### Crystals of space group P3m1: mean nearest-neighbour distance and density of states near the Fermi level

Below are mean nearest-neighbour distance and density of states near the Fermi level of 8 crystals of space group P3m1. None of the values is measured. They were computed in VASP with PBE. The formula determines the mean atomic mass. No calculation was involved.

```
crystal,mean nearest-neighbour distance (Å),mean atomic mass (u),DOS within 0.2 eV of the Fermi level (states/eV per atom)
RbNaNbSe2,2.856,71.9,0.538
In2Au3Pd3Sn,2.760,139.8,0.313
CuBiTe2,2.739,131.9,0.318
SiGe4Sn3,2.583,84.3,0.180
GaBSb2,2.408,81.0,0.097
EuSnPN,2.396,78.9,0.902
Cu2SeS,2.309,59.5,0.812
GaB2AsN2,1.790,32.4,0.040
```

The density of states near the Fermi level and the mean nearest-neighbour distance show no clear relation in this table. At the top of the density of states near the Fermi level range is EuSnPN, with 0.902 states/eV per atom. At the bottom is GaB2AsN2, with 0.040 states/eV per atom. Whether each crystal can be made is not shown here. Some are purely hypothetical.